Crystals of space group Cmmm: minimum optical phonon frequency, density, volume per atom and formation energy

Table below has 7 crystals of space group Cmmm. Columns: minimum optical phonon frequency, density, volume per atom and formation energy. All values calculated with MACE-MPA-0 in MACE 0.3.16.

| crystal | min. optical phonon at Γ (cm⁻¹) | density (g/cm³) | volume per atom (Å³) | formation energy (eV/atom) |
|---|---|---|---|---|
| TiTa5C6 | 120.06 | 12.887 | 11.002 | -0.7164 |
| CoRu7 | -214.83 | 11.243 | 14.150 | 0.4872 |
| SnSiO4 | 145.34 | 5.712 | 10.214 | -2.1761 |
| Zr3GeO8 | 70.42 | 5.290 | 12.406 | -3.0061 |
| NaLiTa2S6 | -183.19 | 4.654 | 20.844 | -0.8593 |
| YAl3N4 | 120.29 | 4.626 | 10.135 | -1.1751 |
| GeTeS4 | -88.32 | 3.944 | 23.050 | 0.1287 |

Largest value of minimum optical phonon frequency is for SnSiO4 (145.34 cm⁻¹). Smallest is for CoRu7 (-214.83 cm⁻¹). Trend: higher minimum optical phonon frequency, smaller volume per atom. It holds for most rows, not all. Not all pairs follow. For GeTeS4, minimum optical phonon frequency is -88.32 cm⁻¹ and volume per atom is 23.050 Å³. For CoRu7, minimum optical phonon frequency is -214.83 cm⁻¹ and volume per atom is 14.150 Å³. So the higher minimum optical phonon frequency comes with the larger volume per atom here.

In the phonon table, a negative frequency stands for an imaginary one. Such a mode means the structure is unstable as given.